Crystals that contain fluorine, calculated maximum atomic spin moments

The table lists the maximum atomic spin moments of 10 crystals that contain fluorine, calculated with PBEsol in SIESTA. Unlike the other columns, the mean atomic mass follows directly from the formula. The results do not indicate which of these crystals can actually be made. Some of them have so far only been proposed on paper.

```
crystal	structure	max. spin moment of an atom (μB)	mean atomic mass (u)
Na3CoF6	Fm-3m	3.1	24.2
CrTlF3	cubic perovskite	3.7	62.7
MgFeF4	Cmmm	3.7	26.0
VOF	P2_1/c	1.9	28.6
Na2LiMnF6	Fm-3m	3.6	22.2
KMnF3	cubic perovskite	4.5	30.2
Cs3Ti2CrF12	Amm2	3.1	43.0
K2NiF4	I4/mmm	1.7	30.4
Rb2LiMnF6	Fm-3m	3.6	34.7
CrAgF3	I4/mcm	3.5	43.4
```

The maximum atomic spin moment varies without clear dependence on the mean atomic mass in this table. The largest maximum atomic spin moment in the table belongs to KMnF3, at 4.5 μB. The smallest maximum atomic spin moment belongs to K2NiF4, at 1.7 μB.